**Crystals of four elements, calculated effective electron mass, volume per atom, formation energy and minimum direct gap**

Values of effective electron mass, volume per atom, formation energy and minimum direct gap for 12 crystals of four elements follow. They were calculated with LDA in VASP.

```
crystal     structure  electron mass (mₑ)  volume per atom (Å³)  formation energy (eV/atom)  minimum direct gap (eV)
LaLuAl2O6        Imm2                0.88                 10.10                     −3.7724                      4.4
SrAl2SnO6         R32                0.28                 10.10                     −2.9021                      0.8
Sc4GaCuO8       F-43m                0.32                 11.35                     −3.1784                      0.4
K2TaNbO6         R-3m                0.38                 12.42                     −3.0054                      1.8
Zn4CdSnO6          R3                1.36                 12.75                     −1.5455                      1.6
La2AlBiO6        C2/m                1.16                 13.27                     −3.0737                      2.9
ScInCdO4          R3m                0.25                 13.32                     −2.3872                      1.3
BaCaHf2O6        Amm2                0.63                 13.60                     −3.7504                      3.9
ScAlGa2Se6         R3                0.32                 21.23                     −0.8115                      0.8
Sc2ZnSe2S2       Cmm2                0.39                 24.43                     −1.2811                      1.9
CsKCdSe2        P-4m2                0.27                 32.81                     −0.6571                      1.2
CdPbTeSe         P3m1                0.32                 34.15                     −0.2676                      1.0
```

LaLuAl2O6 has the largest minimum direct gap (4.4 eV), Sc4GaCuO8 the smallest minimum direct gap (0.4 eV). On the whole, the minimum direct gap is larger where the effective electron mass is larger. The trend does not hold for Sc4GaCuO8 and ScInCdO4. Sc4GaCuO8 has the larger effective electron mass, 0.32 mₑ against 0.25 mₑ, but its minimum direct gap is smaller, 0.4 eV against 1.3 eV. The 4 crystals that contain scandium have a mean minimum direct gap of 1.1 eV, the others one of 2.2 eV.